Lattice parameter a, lattice parameter b and formation energy across a set of crystals of space group P2_1/m

Using the unnamed code with LDA, the lattice parameter a, lattice parameter b and formation energy were calculated for 6 crystals of space group P2_1/m, and the results are gathered in the table.

```
crystal,a (Å),b (Å),formation energy (eV/atom)
Cu2AgSn,4.84,4.3462,0.03
NiPdSi2,5.31,3.3741,-0.60
Ti2CuRu,6.11,3.0440,-0.22
Ti2NiCu,6.04,3.0174,-0.26
Ti2CoCu,6.11,3.0123,-0.19
Ti2CuIr,6.37,3.0090,-0.37
```

Of all entries, Cu2AgSn shows the largest lattice parameter b, 4.3462 Å, and Ti2CuIr the smallest, 3.0090 Å. Looking down the table, the crystals with a larger lattice parameter a mostly show a smaller lattice parameter b. Not every crystal follows this pattern. Compare Ti2CuRu and Ti2NiCu, whose lattice parameter a values are 6.11 Å and 6.04 Å, respectively. Although the lattice parameter a of Ti2CuRu is larger, its lattice parameter b (3.0440 Å) is larger than that of Ti2NiCu (3.0174 Å).